The following table summarises change in volume per atom and distance to the site's neighbours for 16 gallium-doped crystals that contain germanium. The values were computed in SevenNet at the SevenNet-0 level.

```
crystal     crystal structure                      defect  change in volume (%)  mean distance to neighbours (Å)
Si3Ge3N8                   R3  Ga-doped, cell of 28 atoms                  2.37                             1.95
Si5GeN8                  R-3m  Ga-doped, cell of 28 atoms                  2.14                             2.01
GeO2                 P4_2/mnm  Ga-doped, cell of 24 atoms                  1.75                             1.98
Ge3N4                   I-43d  Ga-doped, cell of 28 atoms                  1.02                             1.93
KAlGeO4                  P31c  Ga-doped, cell of 42 atoms                  0.96                             1.85
Si5GeC4                    Cm  Ga-doped, cell of 30 atoms                  0.84                             2.00
Si9Ge                     R3m  Ga-doped, cell of 40 atoms                  0.36                             2.41
ZnGeP2                  I-42d  Ga-doped, cell of 40 atoms                  0.23                             2.38
SiGe2                      Pm  Ga-doped, cell of 24 atoms                  0.22                             2.44
Si5Ge4Sn3                P3m1  Ga-doped, cell of 36 atoms                  0.09                             2.48
SiGe4C                   P3m1  Ga-doped, cell of 24 atoms                 -0.04                             2.43
GeFe2O4                spinel  Ga-doped, cell of 28 atoms                 -0.66                             1.89
GeSn2Te2Se               P3m1  Ga-doped, cell of 24 atoms                 -0.70                             3.19
Si10GeSn5                  P2  Ga-doped, cell of 32 atoms                 -1.27                             2.47
GeSn              zinc blende  Ga-doped, cell of 32 atoms                 -1.82                             2.52
SiGe4Sn5                  R3m  Ga-doped, cell of 30 atoms                 -1.84                             2.64
```

The distance to the site's neighbours and the change in volume per atom tend to move in opposite directions, a larger distance to the site's neighbours usually being accompanied by a smaller change in volume per atom. The tendency does not hold for Ga-doped Si5GeN8 compared with Ga-doped GeFe2O4. With distance to the site's neighbours values of 2.01 Å and 1.89 Å, their changes in volume per atom are 2.14 % and -0.66 %, so the change in volume per atom of Ga-doped Si5GeN8 is larger. Nearly equal values of the distance to the site's neighbours are found for Ga-doped Si5Ge4Sn3 and Ga-doped GeSn (2.48 Å, 2.52 Å), but the change in volume per atom is clearly different (0.09 % against -1.82 %).